Calculations with PBE+D3(BJ) in VASP give the mean nearest-neighbour distance, net spin moment per atom and layer spacing shown here. The set holds 10 sheets that contain nickel.

```json
[
  {"crystal": "NiBrCl", "form": "turned 180°, Cl over Ni", "mean nearest-neighbour distance (Å)": 2.4438, "net moment per atom (μB)": 0.7, "layer spacing (Å)": 5.92},
  {"crystal": "NiI2", "form": "2 layers", "mean nearest-neighbour distance (Å)": 2.7134, "net moment per atom (μB)": 0.7, "layer spacing (Å)": 6.49},
  {"crystal": "NiBr2", "form": "4 layers", "mean nearest-neighbour distance (Å)": 2.5294, "net moment per atom (μB)": 0.7, "layer spacing (Å)": 6.05},
  {"crystal": "NiICl", "form": "2 layers", "mean nearest-neighbour distance (Å)": 2.5309, "net moment per atom (μB)": 0.7, "layer spacing (Å)": 6.08},
  {"crystal": "Ni3CuI8", "form": "2 layers", "mean nearest-neighbour distance (Å)": 2.6996, "net moment per atom (μB)": 0.4, "layer spacing (Å)": 6.44},
  {"crystal": "NiPS3", "form": "2 layers", "mean nearest-neighbour distance (Å)": 2.1215, "net moment per atom (μB)": 0.4, "layer spacing (Å)": 6.20},
  {"crystal": "NiPSeS2", "form": "2 layers", "mean nearest-neighbour distance (Å)": 2.1553, "net moment per atom (μB)": 0.4, "layer spacing (Å)": 6.27},
  {"crystal": "CrNiO4", "form": "2 layers", "mean nearest-neighbour distance (Å)": 1.8983, "net moment per atom (μB)": 0.3, "layer spacing (Å)": 4.51},
  {"crystal": "TiNiCl6", "form": "2 layers", "mean nearest-neighbour distance (Å)": 2.3544, "net moment per atom (μB)": 0.2, "layer spacing (Å)": 5.79},
  {"crystal": "CaNiPI", "form": "3 layers", "mean nearest-neighbour distance (Å)": 2.6217, "net moment per atom (μB)": 0.1, "layer spacing (Å)": 7.33}
]
```

The largest mean nearest-neighbour distance belongs to NiI2 (2.7134 Å). The smallest mean nearest-neighbour distance belongs to CrNiO4 (1.8983 Å). Layer spacing and mean nearest-neighbour distance tend to move together. Where the layer spacing is larger, the mean nearest-neighbour distance is mostly larger. One exception is NiPS3 compared with NiBrCl. The layer spacing of NiPS3 is larger (6.20 Å against 5.92 Å). Its mean nearest-neighbour distance, 2.1215 Å, is still smaller than the 2.4438 Å of NiBrCl.